# Calculated density of states near the Fermi level and maximum atomic spin moment for point defects in crystals that contain nickel

This memo covers 7 point defects in crystals that contain nickel. For each one the table gives density of states near the Fermi level and maximum atomic spin moment, as calculated with r2SCAN in the unnamed plane-wave code. The crystal structures had been relaxed beforehand with PBEsol.

```
crystal     crystal structure                                      defect  DOS within 0.4 eV of the Fermi level (states/eV per atom)  max. spin moment of an atom (μB)
TiNiBi2Se6                 R3  Bi vacancy (site 2 of 2), cell of 29 atoms                                                      0.359                              1.27
Fe8CoNi7                 P2/m                                    7.14% Cu                                                      0.620                              2.90
CdNi2O4                I4_1/a                  Al-doped, cell of 28 atoms                                                      0.291                              1.04
Ni5Pd2Pt               P4/mmm                                      25% Fe                                                      1.010                              3.21
Al4CoNi3                Im-3m         Ni-on-Al antisite, cell of 32 atoms                                                      0.389                              1.29
FeNi3B4                    Pm                Fe vacancy, cell of 31 atoms                                                      0.322                              1.63
FeNiB2                  I-4m2                                      25% Cu                                                      0.417                              1.41
```

Sorting by maximum atomic spin moment mostly sorts by density of states near the Fermi level as well: crystals with a larger maximum atomic spin moment generally show a higher density of states near the Fermi level. The trend breaks for the Fe vacancy in FeNi3B4 and the Ni-on-Al antisite in Al4CoNi3. With 1.63 μB against 1.29 μB, the maximum atomic spin moment of the Fe vacancy in FeNi3B4 is larger, while its density of states near the Fermi level of 0.322 states/eV per atom is lower than the 0.389 states/eV per atom of the Ni-on-Al antisite in Al4CoNi3. For density of states near the Fermi level, the range runs from 0.291 states/eV per atom for Al-doped CdNi2O4 up to 1.010 states/eV per atom for Ni5Pd2Pt with 25% Fe.